# Calculated longitudinal speed of sound, bulk modulus, Young's modulus and transverse speed of sound for crystals that contain tungsten

Computed values of the longitudinal speed of sound, bulk modulus, Young's modulus and transverse speed of sound are given for 8 crystals that contain tungsten. We used EAM within LAMMPS.

| crystal | longitudinal speed of sound (km/s) | bulk modulus (GPa) | Young's modulus (GPa) | transverse speed of sound (km/s) |
|---|---|---|---|---|
| Ta2CoW (Heusler) | 3.91 | 168.46 | 146 | 1.8 |
| TaW (CsCl type) | 4.59 | 242.88 | 271 | 2.4 |
| TaW (Imma) | 4.60 | 240.68 | 275 | 2.4 |
| TiTa2W3 (P2/m) | 4.70 | 220.19 | 256 | 2.5 |
| TiTaW2 (Pmmm) | 4.77 | 209.30 | 250 | 2.5 |
| Ni8W (I4/mmm) | 5.22 | 195.72 | 193 | 2.6 |
| CoW7 (C2/m) | 4.98 | 263.60 | 349 | 2.8 |
| ReW3 (P2/m) | 5.95 | 442.92 | 537 | 3.2 |

- Crystals with a higher Young's modulus tend to have a higher bulk modulus. The trend is not strict.
- An exception appears for TaW (Imma) and TaW (CsCl type). Their Young's moduli are 275 GPa and 271 GPa, so the Young's modulus of TaW (Imma) is higher. Their bulk moduli are 240.68 GPa and 242.88 GPa, so the bulk modulus of TaW (Imma) is lower.
- Averaged over the 5 crystals that contain tantalum, the bulk modulus is 216.30 GPa. The other crystals give a mean of 300.75 GPa.
- The bulk modulus reaches its maximum of 442.92 GPa for ReW3. Its minimum, 168.46 GPa, belongs to Ta2CoW.